## Crystals that contain selenium compared by volume per atom and density

This section collects volume per atom and density for 10 crystals that contain selenium. The values are results of SevenNet-l3i5 calculations carried out with SevenNet 0.13.0. Unlike the other columns, the mean atomic mass is taken from the formula and not from the calculations.

```
crystal            volume per atom (Å³)  density (g/cm³)  mean atomic mass (u)
MnFeSeS (R3m)                     13.88             6.63                 55.45
Na2Nb2Se3O3 (R3)                  18.55             4.63                 51.67
NbPtTe2Se2 (P2/m)                 26.61             7.29                116.85
Cd6TeSe2S3 (Cm)                   28.97             5.04                 88.02
Pb2TeSe (P4/mmm)                  32.93             7.83                155.24
CrAgSe2 (R3m)                     21.57             6.12                 79.45
CuSbSeO (R3m)                     18.79             6.19                 70.07
MgHgTeSe (Pmm2)                   32.28             5.55                107.87
Ca4Te3Se (Pm-3m)                  31.17             4.14                 77.76
Gd2PSe (R-3m)                     24.45             7.21                106.11
```

When the crystals are compared pairwise, the one with the higher mean atomic mass mostly has the larger volume per atom too. An exception is found in Gd2PSe and Ca4Te3Se. The mean atomic mass is 106.11 u for Gd2PSe and 77.76 u for Ca4Te3Se, so Gd2PSe has the higher mean atomic mass, while its volume per atom, 24.45 Å³, is smaller than that of Ca4Te3Se, 31.17 Å³. A similar mean atomic mass does not imply a similar volume per atom here. For MgHgTeSe the mean atomic mass is 107.87 u and the volume per atom 32.28 Å³, for Gd2PSe the mean atomic mass is 106.11 u and the volume per atom 24.45 Å³.